Calculations with MACE-MPA-0 in MACE gave the Young's modulus, bulk modulus and Debye temperature shown here for 11 crystals that contain aluminium.

```
crystal	structure	Young's modulus (GPa)	bulk modulus (GPa)	elastic Debye temperature (K)
NbAl10W	P312	201	142.9	535
Al3NiCuRu	Amm2	161	146.2	437
Mg2Al3InO8	Cm	186	167.5	627
AlGa2InO6	R3	218	183.6	567
AlInP2	P-6m2	68	70.1	307
AlGa2Sb3As4P2	Cm	55	50.6	235
AlInSbP	P-4m2	67	58.0	265
NbAlC2	P4/mmm	250	220.0	628
AlGa2In3Sb6	Cm	55	45.1	209
Al3In2As3P2	R3m	79	72.5	313
AlIn2N3	Cmc2_1	166	131.8	455
```

Across the table, the bulk modulus ranges from 45.1 GPa for AlGa2In3Sb6 to 220.0 GPa for NbAlC2. Crystals with a higher Debye temperature tend to have a higher bulk modulus.

The tendency does not hold in every case. Compare NbAl10W and Al3NiCuRu: the former has the higher Debye temperature (535 K against 437 K), but its bulk modulus is lower (142.9 GPa against 146.2 GPa). Among the 3 crystals that contain antimony, the bulk modulus averages 51.2 GPa. The other crystals average 141.8 GPa.